# Results for films with (10-10) faces: surface energy, mean nearest-neighbour distance and work function

The table lists surface energy, mean nearest-neighbour distance and work function for 10 films with (10-10) faces. All values were calculated with PBE in the unnamed plane-wave code.

```
crystal              crystal structure    film  surface energy (J/m²)  mean nearest-neighbour distance (Å)  work function (eV)
La2Sn(10-10)                  P6_3/mmc   4.9 Å                   0.84                                3.264                3.11
MgIn5(10-10)                     P-62m  20.2 Å                   0.35                                3.233                3.88
InSn(10-10)                  NiAs type   4.0 Å                   0.38                                3.026                4.07
MgAl(10-10)                       R-3m   8.8 Å                   0.72                                2.875                3.76
Zr3Te2S(10-10)                     R32   9.2 Å                   1.03                                2.711                3.59
Ti3Ta3Cu2Ru4(10-10)              P-3m1  11.4 Å                   2.32                                2.588                3.92
TiS(10-10)                   NiAs type   8.5 Å                   1.08                                2.398                3.89
TiTaAlC(10-10)                   P-3m1  13.3 Å                   2.81                                2.295                3.92
TaNb2N3(10-10)                     R32   7.4 Å                   2.93                                2.147                4.14
TiTaN2(10-10)                    P-3m1   7.6 Å                   1.84                                2.110                4.06
```

A larger mean nearest-neighbour distance goes with a lower surface energy in most cases here. An exception is La2Sn(10-10). It has a larger mean nearest-neighbour distance than InSn(10-10) (3.264 Å and 3.026 Å), yet a higher surface energy (0.84 J/m² and 0.38 J/m²).

TiTaAlC(10-10) and TiTaN2(10-10) likewise do not follow the tendency. With 2.295 Å, the mean nearest-neighbour distance of TiTaAlC(10-10) is larger than the 2.110 Å of TiTaN2(10-10). Its surface energy of 2.81 J/m² is nonetheless higher than 1.84 J/m². TaNb2N3(10-10) and TiTaN2(10-10) have nearly the same mean nearest-neighbour distance, 2.147 Å and 2.110 Å. Their surface energy differs clearly, 2.93 J/m² against 1.84 J/m². At 3.264 Å, the mean nearest-neighbour distance of La2Sn(10-10) is the largest here. The mean nearest-neighbour distance of TiTaN2(10-10), 2.110 Å, is the smallest.